Below you will find 14 point defects in crystals that contain silver. Their change in volume per atom and distance to the site's neighbours were computed with EAM in LAMMPS 22 Jul 2025.

```
crystal	crystal structure	defect	change in volume (%)	mean distance to neighbours (Å)
Al6Ag	C2/m	4.17% Pb	4.3	3.0299
Al3Ag	C2/m	Pb-doped, cell of 36 atoms	2.9	2.9986
AgAu2Pd	P2/m	12.5% Mg	1.3	2.8989
Ag	C2/m	6.25% Pt	-1.6	2.8558
Al4Ag3	I4/mmm	Cu-doped, cell of 35 atoms	-0.8	2.8423
Al6CuAg	Pmmm	Pd-doped, cell of 32 atoms	0.3	2.8270
Ta2Cu3Ag	P3m1	12.5% W	0.3	2.8084
Ag3Pt	Cu3Au type	Ni-doped, cell of 32 atoms	-0.1	2.8079
CuAgPt	P3m1	25% Au	2.0	2.7471
Al3Cu4Ag3	P3m1	25% Pt	0.1	2.7412
Cu4Ag3Pt	Pmm2	6.25% Pd	0.6	2.7167
Cu3Ag	P4/mmm	16.7% Au, −2% biaxial strain in the (001) plane	3.3	2.6934
CoCu2Ag	P3m1	11.1% Fe	0.2	2.6538
Co2NiAg	P3m1	25% Cu	0.6	2.5893
```

Al6Ag with 4.17% Pb comes out on top in distance to the site's neighbours, at 3.0299 Å, while Co2NiAg with 25% Cu sits at the bottom with 2.5893 Å. In this table there is no clear relation between distance to the site's neighbours and change in volume per atom. The mean distance to the site's neighbours is 2.8878 Å for the 5 crystals that contain aluminium and 2.7524 Å for all others.